# Band gap, shear modulus, elastic constant C13 and elastic constant C11 in crystals of space group I4_1/amd

This entry lists 15 crystals of space group I4_1/amd together with their band gap, shear modulus, elastic constant C13 and elastic constant C11, which I obtained from r2SCAN calculations in the unnamed plane-wave code.

| crystal | band gap (eV) | shear modulus (GPa) | C13 (GPa) | C11 (GPa) |
|---|---|---|---|---|
| WB | 0.0 | 221.71 | 240.3 | 599.54 |
| TiB | 0.0 | 202.03 | 91.8 | 475.23 |
| Co3Ni2Pt | 0.0 | 107.96 | 194.4 | 313.44 |
| HfTiC2 | 0.0 | 185.97 | 120.0 | 508.39 |
| HfNbC2 | 0.0 | 210.98 | 117.1 | 614.16 |
| ZrTiC2 | 0.0 | 171.00 | 120.8 | 474.98 |
| TiNbC2 | 0.0 | 219.25 | 123.3 | 633.95 |
| MoB | 0.0 | 219.22 | 192.8 | 586.50 |
| SnO2 | 2.3 | 55.49 | 121.7 | 322.47 |
| TiO2 | 2.5 | 61.95 | 153.4 | 365.02 |
| WPbO4 | 4.0 | 16.47 | 51.5 | 116.41 |
| TaBO4 | 4.0 | 171.55 | 195.0 | 599.93 |
| TaGaO4 | 4.2 | 85.28 | 164.4 | 461.47 |
| TaAlO4 | 4.3 | 102.77 | 169.5 | 508.97 |
| SrWO4 | 5.1 | 23.17 | 38.8 | 132.70 |

In this set the elastic constant C11 is lowest for WPbO4 (116.41 GPa) and highest for TiNbC2 (633.95 GPa). I see the shear modulus and the elastic constant C11 rising together in most cases: a crystal with a higher shear modulus usually has a higher elastic constant C11. WB does not fit this: its shear modulus is higher than that of HfNbC2 (221.71 GPa against 210.98 GPa), yet its elastic constant C11 is lower (599.54 GPa against 614.16 GPa).